Calculations with rev-vdW-DF2 in CP2K give the formation energy, mean nearest-neighbour distance and density of states near the Fermi level of 12 crystals that contain antimony. The table collects the results.

<table>
<tr><th>crystal</th><th>structure</th><th>formation energy (eV/atom)</th><th>mean nearest-neighbour distance (Å)</th><th>DOS within 0.2 eV of the Fermi level (states/eV per atom)</th></tr>
<tr><td>Cu2AgSb</td><td>F-43m</td><td>0.2633</td><td>2.8301</td><td>0.341</td></tr>
<tr><td>InBSbN</td><td>P3m1</td><td>0.1417</td><td>1.9124</td><td>0.146</td></tr>
<tr><td>GeSb2Te4</td><td>R-3m</td><td>-0.0122</td><td>3.0499</td><td>0.302</td></tr>
<tr><td>GaInSbAs</td><td>R3m</td><td>-0.0920</td><td>2.6573</td><td>0.139</td></tr>
<tr><td>Ga2In2Sb3As</td><td>R3m</td><td>-0.1162</td><td>2.6812</td><td>0.042</td></tr>
<tr><td>InGe2SbTe5</td><td>R3m</td><td>-0.1623</td><td>2.9564</td><td>0.255</td></tr>
<tr><td>InSbTe2Se</td><td>Imm2</td><td>-0.1851</td><td>3.0580</td><td>0.476</td></tr>
<tr><td>InPt2Sb</td><td>Pmn2_1</td><td>-0.3049</td><td>2.7283</td><td>0.331</td></tr>
<tr><td>VSbAs2F2</td><td>P-6m2</td><td>-0.6908</td><td>2.5464</td><td>0.544</td></tr>
<tr><td>NbSbAs2F2</td><td>P-6m2</td><td>-0.7538</td><td>2.6179</td><td>0.341</td></tr>
<tr><td>TaSbF</td><td>P3m1</td><td>-0.8238</td><td>2.5089</td><td>0.377</td></tr>
<tr><td>CaYSbS</td><td>P4/mmm</td><td>-1.6718</td><td>2.9820</td><td>0.042</td></tr>
</table>

For these crystals, the mean nearest-neighbour distance and the density of states near the Fermi level appear to be unrelated. The mean nearest-neighbour distance spans a range from 1.9124 Å for InBSbN to 3.0580 Å for InSbTe2Se.